### Crystals that contain magnesium: band gap, volume per atom and density

For this exercise I calculated the band gap, volume per atom and density of 17 crystals that contain magnesium with r2SCAN, running VASP, and collected the results in the table below. Unlike the other columns, the mean atomic mass needs no calculation beyond the formula.

| crystal | structure | band gap (eV) | mean atomic mass (u) | volume per atom (Å³) | density (g/cm³) |
|---|---|---|---|---|---|
| MgAg2SnTe4 | I-4 | 0.6 | 109 | 33.584 | 5.37 |
| CaMgInAgSe4 | I-4 | 1.7 | 75 | 29.244 | 4.28 |
| Mg4As2Se | P-6m2 | 1.1 | 47 | 27.124 | 2.85 |
| Mg3SnPb2Se6 | C2/m | 0.9 | 90 | 24.654 | 6.06 |
| MgSc4ZnSe8 | F-43m | 1.0 | 64 | 24.384 | 4.38 |
| Y3Mg3AgAu2 | Amm2 | 0.0 | 93 | 22.619 | 6.86 |
| MgPdBi | half-Heusler | 0.0 | 113 | 22.486 | 8.36 |
| MgSnS2 | P4/mmm | 0.0 | 52 | 21.389 | 4.02 |
| MgCd3Co2O6 | P31m | 0.0 | 48 | 14.003 | 5.69 |
| MgSnN2 | I-42d | 1.5 | 43 | 13.939 | 5.09 |
| MgCdCu2O4 | P4mm | 0.0 | 41 | 13.320 | 5.11 |
| LaYMgO4 | I4mm | 3.2 | 45 | 12.742 | 5.89 |
| Mg2GeSnO6 | Cc | 2.7 | 34 | 12.700 | 4.39 |
| Na4MgZnSi2O8 | P1 | 4.2 | 23 | 12.498 | 3.04 |
| MgCdWGeO6 | R3 | 1.9 | 49 | 12.417 | 6.54 |
| NaMgAlO3 | C2/c | 3.4 | 20 | 11.247 | 3.01 |
| MgF2 | fluorite | 7.4 | 21 | 9.827 | 3.51 |

- Crystals with a larger band gap mostly have a lower mean atomic mass.
- Among the exceptions I count CaMgInAgSe4 and MgCdCu2O4. Here the crystal with the larger band gap, CaMgInAgSe4 (1.7 eV against 0.0 eV), has the higher mean atomic mass (75 u against 41 u).
- Mg3SnPb2Se6 and MgCd3Co2O6 do not follow the tendency either: Mg3SnPb2Se6 has the larger band gap (0.9 eV against 0.0 eV), yet its mean atomic mass is higher (90 u against 48 u).